Calculated Debye temperature and Young's modulus: crystals that contain yttrium

10 crystals that contain yttrium, Debye temperature and Young's modulus. All values calculated with MACE-MPA-0 in MACE.

| crystal | structure | elastic Debye temperature (K) | Young's modulus (GPa) |
|---|---|---|---|
| LuY3O6 | R3 | 440.9 | 167.1 |
| Y3InO6 | Pc | 438.7 | 150.3 |
| YScIn2N4 | R3m | 525.1 | 233.6 |
| SmY | NiAs type | 211.0 | 62.8 |
| YNbO4 | P2_1 | 488.0 | 163.0 |
| YAlN2 | R-3m | 616.2 | 235.2 |
| Y2BiSb | P4/mmm | 231.4 | 82.4 |
| YSc2AlN4 | P2/m | 757.0 | 311.1 |
| YTaSiGe | Pc | 367.3 | 181.8 |
| LuY3Si6N8O6 | Cm | 638.0 | 233.4 |

The table shows a tendency toward a higher Young's modulus in crystals with a higher Debye temperature. Compare YNbO4 and YTaSiGe: Debye temperature 488.0 K against 367.3 K, Young's modulus 163.0 GPa against 181.8 GPa. Here the higher Debye temperature comes with a Young's modulus that is lower.

Whether each crystal can be synthesized is not established by these calculations, and some are known only on paper.